I've put the surface energy and mean nearest-neighbour distance of 9 films with (100) faces that contain oxygen into the table below. The figures come from SevenNet-0 calculations run in SevenNet 0.13.0.

```
crystal         crystal structure    film  surface energy (J/m²)  mean nearest-neighbour distance (Å)
Sr2MgWO6(100)                I4/m   8.4 Å                   1.22                                 2.01
LaTaSi2O8(100)              I-4m2   3.4 Å                   0.66                                 1.73
Mg3Zn2O5(100)                C2/m   8.7 Å                   2.27                                 2.00
GeO2(100)                  rutile   4.5 Å                   0.73                                 1.84
VO2(100)                 P4_2/mnm   6.9 Å                   0.67                                 1.83
ScInO3(100)                  C2/m  17.5 Å                   0.79                                 2.07
TiSiO4(100)                  Cmmm  15.6 Å                   0.65                                 1.80
Sn3PbO8(100)                 Cmmm   3.4 Å                   1.21                                 2.07
Ba2IrO4(100)               I4/mmm   8.0 Å                   0.59                                 2.21
```

Mg3Zn2O5(100) has the highest surface energy in the table, at 2.27 J/m², and Ba2IrO4(100) the lowest, at 0.59 J/m². The mean nearest-neighbour distance and the surface energy seem to vary quite independently of each other in these crystals. Although Sr2MgWO6(100) and Mg3Zn2O5(100) share nearly the same mean nearest-neighbour distance, 2.01 Å against 2.00 Å, the surface energy of Sr2MgWO6(100) is 1.22 J/m² and that of Mg3Zn2O5(100) is 2.27 J/m², a clear difference.